## Surface energy and band gap of films with (11-20) faces that contain bismuth

For 10 films with (11-20) faces that contain bismuth we have calculated the surface energy and band gap with PBEsol, using the unnamed plane-wave code, and the results are collected in the following table.

<table>
<tr><th>crystal</th><th>crystal structure</th><th>film</th><th>surface energy (J/m²)</th><th>band gap (eV)</th></tr>
<tr><td>Sr2ScBiO6(11-20)</td><td>R-3</td><td>11.6 Å</td><td>1.106</td><td>1.283</td></tr>
<tr><td>Li2NbBiO6(11-20)</td><td>R-3</td><td>10.4 Å</td><td>1.013</td><td>1.026</td></tr>
<tr><td>NaBiO3(11-20)</td><td>R-3</td><td>11.2 Å</td><td>0.940</td><td>0.924</td></tr>
<tr><td>NiBi(11-20)</td><td>NiAs type</td><td>8.2 Å</td><td>0.929</td><td>0.000</td></tr>
<tr><td>BiFeO3(11-20)</td><td>R3c</td><td>5.5 Å</td><td>0.700</td><td>0.000</td></tr>
<tr><td>Li4InAg2Bi(11-20)</td><td>R3m</td><td>9.3 Å</td><td>0.699</td><td>0.000</td></tr>
<tr><td>Ba2Ag2BiP(11-20)</td><td>P-6m2</td><td>9.4 Å</td><td>0.652</td><td>0.541</td></tr>
<tr><td>AgSnBi(11-20)</td><td>R-3m</td><td>4.5 Å</td><td>0.510</td><td>0.000</td></tr>
<tr><td>TlBiTe2(11-20)</td><td>R-3m</td><td>6.7 Å</td><td>0.486</td><td>0.000</td></tr>
<tr><td>InBiSbAs(11-20)</td><td>R3m</td><td>8.2 Å</td><td>0.395</td><td>0.000</td></tr>
</table>

The table suggests that the band gap generally follows the surface energy: crystals whose surface energy is higher mostly have a band gap that is larger too. NiBi(11-20) is one case that doesn't fit. Its surface energy of 0.929 J/m² is higher than the 0.652 J/m² of Ba2Ag2BiP(11-20). Its band gap of 0.000 eV is smaller than the 0.541 eV of Ba2Ag2BiP(11-20). The surface energy ranges from 0.395 J/m² for InBiSbAs(11-20) up to 1.106 J/m² for Sr2ScBiO6(11-20). A similar surface energy does not guarantee a similar band gap. For NaBiO3(11-20) and NiBi(11-20) the surface energy is 0.940 J/m² and 0.929 J/m², but the band gap is 0.924 eV and 0.000 eV.